The values in this table come from r2SCAN+D3(BJ)-ATM calculations in the unnamed code and cover the ionisation energy, surface energy and mean nearest-neighbour distance of 20 films that contain nitrogen.

| crystal | crystal structure | film | ionisation energy (eV) | surface energy (J/m²) | mean nearest-neighbour distance (Å) |
|---|---|---|---|---|---|
| SiGeN2O(001) | P2_1 | 9.6 Å | 6.678 | 1.8 | 1.69 |
| AlGa4InN6(010) | Cm | 9.8 Å | 6.230 | 2.0 | 1.90 |
| CsCSN(100) | Pnma | 12.3 Å | 5.778 | 0.2 | 1.79 |
| Hf2CN4(10-11) | P-3m1 | 11.3 Å | 5.734 | 1.2 | 1.71 |
| ZnAlNO(100) | Pca2_1 | 13.7 Å | 5.662 | 1.9 | 1.83 |
| InN(10-10) | wurtzite | 12.3 Å | 5.212 | 1.6 | 2.11 |
| MgGeN2(100) | Pna2_1 | 11.0 Å | 4.985 | 2.0 | 1.86 |
| Al2GaInN4(100) | I-4 | 4.6 Å | 4.580 | 2.6 | 1.80 |
| Sc3InN4(110) | P4/mmm | 6.8 Å | 4.021 | 1.4 | 2.21 |
| Sc4InN5(110) | I4/mmm | 6.8 Å | 3.929 | 1.5 | 2.20 |
| YScInN3(010) | Imm2 | 4.7 Å | 3.875 | 1.2 | 2.25 |
| ScInN2(110) | P4/mmm | 4.6 Å | 3.833 | 1.3 | 2.19 |
| ScAlN2(110) | P4/mmm | 15.0 Å | 3.737 | 1.3 | 2.09 |
| ScN(001) | rock salt | 11.3 Å | 3.663 | 1.6 | 2.20 |
| Sc3AlN4(11-20) | R-3m | 7.7 Å | 3.433 | 3.2 | 2.07 |
| YSc2N3(001) | Cmcm | 7.0 Å | 3.358 | 1.4 | 2.21 |
| Y2ScInN4(010) | C2/m | 5.0 Å | 3.339 | 2.7 | 2.19 |
| TaNO(010) | P2_1/c | 10.1 Å | 3.174 | 3.6 | 1.98 |
| NbN(110) | I4_1md | 17.5 Å | 2.855 | 3.2 | 2.18 |
| Ca2NCl(11-20) | R-3m | 5.4 Å | 2.784 | 1.3 | 2.42 |

Ca2NCl(11-20) marks the lower end of the ionisation energy values with 2.784 eV, and SiGeN2O(001) the upper end with 6.678 eV. A higher ionisation energy tends to go with a smaller mean nearest-neighbour distance in this table. Sc3InN4(110) departs from this tendency: its ionisation energy is higher than that of TaNO(010) (4.021 eV against 3.174 eV), yet its mean nearest-neighbour distance is larger (2.21 Å against 1.98 Å). YScInN3(010) and NbN(110) also depart from the tendency: YScInN3(010) has the higher ionisation energy (3.875 eV against 2.855 eV), yet its mean nearest-neighbour distance is larger (2.25 Å against 2.18 Å).